Computed mean nearest-neighbour distance and density of states at the Fermi level of films with (001) faces

For each of 6 films with (001) faces, the table gives the mean nearest-neighbour distance and density of states at the Fermi level as calculated with PBE in VASP.

```
crystal        crystal structure                    film  mean nearest-neighbour distance (Å)  DOS at the Fermi level (states/eV per atom)
Fe(001)                      fcc                   3.5 Å                                 2.46                                        0.825
Ag2Pd(001)                  Immm                  13.0 Å                                 2.83                                        0.350
Co(001)                      fcc                  14.1 Å                                 2.46                                        1.212
Co3PdSi4(001)                  –  9 Å, Pd at the surface                                 2.33                                        0.356
Al9Ir2(001)               P2_1/c                   4.4 Å                                 2.46                                        0.509
Co3RuSi4(001)                  –  9 Å, Ru at the surface                                 2.32                                        0.574
```

Across the table, the density of states at the Fermi level and the mean nearest-neighbour distance vary without a clear pattern between them. The highest density of states at the Fermi level in the table belongs to Co(001) (1.212 states/eV per atom), the lowest to Ag2Pd(001) (0.350 states/eV per atom).